Band gap and volume per atom in crystals of space group R-3c

The table lists the band gap and volume per atom of 16 crystals of space group R-3c, calculated with PBEsol in the unnamed code.

\begin{tabular}{lrr}
\hline
crystal & band gap (eV) & volume per atom (Å³) \\
\hline
InF3 & 4.17 & 15.272 \\
Pd3C & 0.00 & 12.809 \\
TaHO3 & 2.44 & 8.883 \\
LaAlO3 & 3.94 & 10.795 \\
Na2H3 & 0.00 & 13.249 \\
Ag2Br3 & 0.00 & 25.204 \\
LaCoO3 & 0.00 & 10.800 \\
Fe3C & 0.00 & 9.560 \\
MnCO3 & 1.61 & 10.090 \\
Mn2O3 & 0.00 & 8.772 \\
WO3 & 0.81 & 13.435 \\
SeO3 & 0.81 & 9.685 \\
ScTiO3 & 0.00 & 10.652 \\
Ag2Cl3 & 0.00 & 21.929 \\
Mg3N2 & 1.22 & 12.012 \\
NaBiO3 & 0.49 & 13.321 \\
\hline
\end{tabular}

The values show no systematic dependence of the volume per atom on the band gap. The volume per atom ranges from 8.772 Å³ for Mn2O3 to 25.204 Å³ for Ag2Br3. The 9 crystals in the table that contain oxygen differ in mean volume per atom from the others: 10.715 Å³ compared with 15.719 Å³.